### A comparison of lattice parameter a and density across crystals with the cubic perovskite structure that contain oxygen

The following table lists 6 crystals with the cubic perovskite structure that contain oxygen together with their lattice parameter a and density, values that were obtained from PBE calculations carried out in VASP. The mean atomic mass requires no calculation, since it is fixed by the chemical formula alone.

```
crystal  a (Å)  density (g/cm³)  mean atomic mass (u)
SrGeO3   3.859             6.01                 41.65
BaFeO3   3.972             6.39                 48.23
KTaO3    4.028             6.81                 53.61
BaMoO3   4.071             6.92                 56.26
SrZrO3   4.173             5.18                 45.37
PbZrO3   4.186             7.84                 69.28
```

- The highest density in the table is found for PbZrO3, namely 7.84 g/cm³, and the lowest for SrZrO3, namely 5.18 g/cm³.
- There is a general tendency for the density to increase along with the mean atomic mass: a higher mean atomic mass usually goes together with a higher density.
- SrZrO3 runs against this tendency: its mean atomic mass of 45.37 u is higher than that of SrGeO3 (41.65 u), yet its density, 5.18 g/cm³, is lower than the 6.01 g/cm³ found for SrGeO3.
- Although the atoms of SrZrO3 are heavier, it is the less dense of the two, because they take up more room, with a volume per atom of 14.54 Å³ against 11.50 Å³ for SrGeO3.